Here 13 crystals of space group P6_3/mmc are set out with their shear modulus and maximum zone-centre phonon frequency without LO shift. None of these figures is measured: each was computed with PET-MAD-S 1.6 in UPET.

```
crystal    shear modulus (GPa)  max. phonon at Γ, no LO shift (cm⁻¹)
K2HgAs                    5.45                                   140
NaAuAs                   13.33                                   203
ScZnAu                   36.36                                   259
Li2MgGa                  13.96                                   374
Zr2RuN                   85.62                                   469
KBeSb                    25.09                                   485
Si                       55.51                                   509
Zr2RuC                   87.61                                   539
NbMo2N3                 181.83                                   541
Ti3SiB2                  71.15                                   603
TiNb2AlC2               136.20                                   669
MgReN2                  149.31                                   679
HfV4C3                   31.94                                   698
```

Of all the crystals listed, HfV4C3 has the highest maximum zone-centre phonon frequency without LO shift (698 cm⁻¹) and K2HgAs the lowest (140 cm⁻¹). The shear modulus and the maximum zone-centre phonon frequency without LO shift broadly rise together: the crystals with a higher shear modulus are, for the most part, those with a higher maximum zone-centre phonon frequency without LO shift. This does not hold for every pair. Although the shear modulus of Zr2RuC (87.61 GPa) is higher than that of HfV4C3 (31.94 GPa), the maximum zone-centre phonon frequency without LO shift of Zr2RuC is lower: 539 cm⁻¹ against 698 cm⁻¹. The 3 crystals that contain carbon have a mean maximum zone-centre phonon frequency without LO shift of 635 cm⁻¹, while the others average 426 cm⁻¹.